Crystals of three elements, calculated birefringence, mean nearest-neighbour distance, minimum optical phonon frequency and electronic permittivity

Listed are 6 crystals of three elements with their birefringence, mean nearest-neighbour distance, minimum optical phonon frequency and electronic permittivity, all computed at the PBEsol level in VASP 6.6.1.

```
crystal  structure  birefringence, extraordinary less ordinary index  mean nearest-neighbour distance (Å)  min. optical phonon at Γ (cm⁻¹)  electronic relative permittivity
Na2MgF4     I4/mmm                                             -0.01                                 2.01                              -49                              1.89
HfSnO4       F-43m                                              0.00                                 1.92                               21                              2.29
LiAlO2    P4_12_12                                             -0.02                                 1.81                              123                              2.78
MgCO3         R-3c                                             -0.19                                 1.45                              213                              2.78
Mg3PCl3      Pm-3m                                              0.00                                 2.59                               87                              4.59
NaAgBr2     P4/mmm                                              0.00                                 2.88                               35                              4.69
```

The largest mean nearest-neighbour distance belongs to NaAgBr2 (2.88 Å), the smallest mean nearest-neighbour distance to MgCO3 (1.45 Å). A larger mean nearest-neighbour distance tends to go with a higher birefringence. Na2MgF4 and HfSnO4 run against the tendency. Na2MgF4 has the larger mean nearest-neighbour distance, 2.01 Å against 1.92 Å, yet the lower birefringence, -0.01 against 0.00. The table gives imaginary phonon frequencies as negative numbers. Any such value means the structure is not stable in this form.